# A table of minimum direct gaps for crystals of space group P-31m

We used GPAW 26.7.0 with PBE to calculate the minimum direct gaps of 6 crystals of space group P-31m. The table shows what came out. All crystal structures come from an earlier relaxation with PBEsol. The mean atomic mass column is simply worked out from each formula.

| crystal | minimum direct gap (eV) | mean atomic mass (u) |
|---|---|---|
| PbSb2O6 | 2.4 | 60.75 |
| BaSb2O6 | 3.3 | 52.98 |
| PbAs2O6 | 2.6 | 50.34 |
| SrSb2O6 | 3.4 | 47.46 |
| Li2HfF6 | 7.8 | 34.04 |
| Li2ZrF6 | 7.0 | 24.34 |

The largest minimum direct gap we found belongs to Li2HfF6, at 7.8 eV. The smallest belongs to PbSb2O6, at 2.4 eV. Crystals with a higher mean atomic mass mostly have a smaller minimum direct gap. BaSb2O6 and PbAs2O6 depart from this pattern. The mean atomic mass is higher for BaSb2O6 (52.98 u) than for PbAs2O6 (50.34 u), yet the minimum direct gap of BaSb2O6, at 3.3 eV, is larger than the 2.6 eV found for PbAs2O6. We split the table into the 3 crystals that contain antimony and the others. The mean minimum direct gap is 3.0 eV for the first group and 5.8 eV for the second.